# Elemental crystals: Fermi velocity and density of states near the Fermi level

The table below gives the Fermi velocity and density of states near the Fermi level of 17 elemental crystals, which I calculated with LDA in Quantum ESPRESSO 7.5. I took the structures from an earlier relaxation at the PBEsol level.

| crystal | mean Fermi velocity (×10⁵ m/s) | DOS within 0.2 eV of the Fermi level (states/eV per atom) |
|---|---|---|
| Ni (hcp) | 2.01 | 1.97 |
| Zn (hcp) | 14.91 | 0.19 |
| Ga (Cmce) | 7.81 | 0.22 |
| In (bcc) | 14.55 | 0.47 |
| Mg (R-3m) | 10.36 | 0.40 |
| Os (hcp) | 7.99 | 0.58 |
| Pd (fcc) | 2.99 | 2.12 |
| Fe (bcc) | 4.10 | 0.98 |
| La (fcc) | 4.67 | 1.76 |
| Rh (fcc) | 6.24 | 1.26 |
| Ir (fcc) | 8.06 | 0.90 |
| Co (fcc) | 3.78 | 1.13 |
| Ta (bcc) | 6.10 | 1.32 |
| Y (fcc) | 3.71 | 1.45 |
| Cd (hcp) | 14.10 | 0.22 |
| Ni (fcc) | 2.87 | 1.67 |
| Li (R-3m) | 7.57 | 0.50 |

I see a general tendency for the density of states near the Fermi level to decrease as the Fermi velocity increases. The tendency does not hold for In and Ga. Although In has the higher Fermi velocity, 14.55 ×10⁵ m/s compared with 7.81 ×10⁵ m/s, its density of states near the Fermi level of 0.47 states/eV per atom is higher than the 0.22 states/eV per atom of Ga. At the top end of Fermi velocity is Zn with 14.91 ×10⁵ m/s. At the bottom end is Ni (hcp) with 2.01 ×10⁵ m/s.